In the table I have put together the surface energy, mean nearest-neighbour distance and density of states near the Fermi level of 14 films with (001) faces. I calculated every value myself in GPAW 26.7.0 at the LDA level.

| crystal | crystal structure | film | surface energy (J/m²) | mean nearest-neighbour distance (Å) | DOS within 0.2 eV of the Fermi level (states/eV per atom) |
|---|---|---|---|---|---|
| Be3Cu(001) | C2/m | 12.8 Å | 2.4 | 2.17 | 0.180 |
| InAu3(001) | Pmmn | 10.2 Å | 0.9 | 2.82 | 0.355 |
| LiZn(001) | Fd-3m | 8.9 Å | 1.1 | 2.53 | 0.386 |
| Al(001) | fcc | 22.1 Å | 1.2 | 2.81 | 0.387 |
| TiN(001) | rock salt | 8.3 Å | 1.8 | 2.02 | 0.515 |
| RhSn(001) | P2_13 | 5.1 Å | 1.3 | 2.60 | 0.563 |
| HfSi(001) | Pnma | 12.9 Å | 2.7 | 2.53 | 0.605 |
| TiSi2(001) | Fddd | 8.4 Å | 2.2 | 2.49 | 0.719 |
| CoB(001) | Pnma | 5.8 Å | 3.8 | 1.87 | 0.823 |
| AlRu(001) | P2_13 | 4.8 Å | 2.3 | 2.45 | 1.261 |
| Nb(001) | bcc | 19.6 Å | 2.7 | 2.77 | 1.270 |
| Ru(001) | fcc | 7.5 Å | 3.5 | 2.54 | 1.373 |
| RhRu2(001) | C2/c | 6.4 Å | 3.0 | 2.56 | 1.436 |
| Ti2Ag(001) | I4/mmm | 5.9 Å | 3.0 | 2.80 | 2.096 |

In general I found that a higher density of states near the Fermi level goes together with a higher surface energy, but not in every case. For RhSn(001) and Be3Cu(001), the relation is reversed. The density of states near the Fermi level of RhSn(001) is higher (0.563 states/eV per atom against 0.180 states/eV per atom), but its surface energy is lower (1.3 J/m² against 2.4 J/m²).

If I only take the 3 crystals that contain ruthenium, the mean surface energy is 2.9 J/m². The other crystals give a mean of 2.1 J/m². I found the highest surface energy for CoB(001), at 3.8 J/m², while the lowest belongs to InAu3(001), at 0.9 J/m².